The table below lists the maximum shift of a host atom, outward shift of the neighbours and maximum gap near the Fermi level of 11 oxygen vacancies, calculated with PBEsol in VASP 6.6.1.

```
crystal     crystal structure                                                                                        defect  max. shift of a host atom (Å)  mean outward shift of neighbours (Å)  max. gap near the Fermi level (eV)
ZnHgO2                    R3m                                                     O vacancy (1-fold site), cell of 27 atoms                          0.417                                 0.378                                 0.8
ScInSiGeO7                 P1                                                     O vacancy (site 3 of 7), cell of 32 atoms                          0.722                                -0.167                                 2.6
Ta3NbO10                 Amm2                                                     O vacancy (site 5 of 6), cell of 27 atoms                          0.274                                -0.173                                 1.7
MgZn3O4                 Pm-3m                                           O vacancy (next to 2 Mg and 4 Zn), cell of 31 atoms                          0.132                                -0.056                                 1.4
MnH2O2                      –                                                            O vacancy, sheet, cell of 34 atoms                          1.206                                -1.206                                 0.4
LuPO4                I4_1/amd                                                                   O vacancy, cell of 35 atoms                          0.177                                -0.169                                 4.3
MgGeO3                   Cmcm                                                     O vacancy (4-fold site), cell of 29 atoms                          0.348                                 0.001                                 2.1
Mg2ZnO3                  C2/m  O vacancy (next to 3 Mg and 3 Zn), −1% biaxial strain in the (11-20) plane, cell of 23 atoms                          0.177                                -0.045                                 2.0
MgZnGe2O6                  R3                                                     O vacancy (4-fold site), cell of 39 atoms                          0.420                                -0.090                                 2.4
MgZnO2                   P3m1                                           O vacancy (next to 3 Mg and 1 Zn), cell of 31 atoms                          0.302                                -0.078                                 1.2
AlGaO3                     Cm                                                    O vacancy (next to 3 Al), cell of 29 atoms                          0.191                                -0.019                                 1.9
```

The O vacancy in LuPO4 has the largest maximum gap near the Fermi level in the table, at 4.3 eV, whereas the smallest maximum gap near the Fermi level belongs to the O vacancy in MnH2O2, at 0.4 eV. The maximum shift of a host atom and the maximum gap near the Fermi level do not appear to be related in any clear way for these crystals. The maximum shift of a host atom hardly distinguishes the O vacancy in ZnHgO2 from the O vacancy in MgZnGe2O6, with 0.417 Å against 0.420 Å. The maximum gap near the Fermi level, by contrast, is 0.8 eV for the O vacancy in ZnHgO2 and 2.4 eV for the O vacancy in MgZnGe2O6.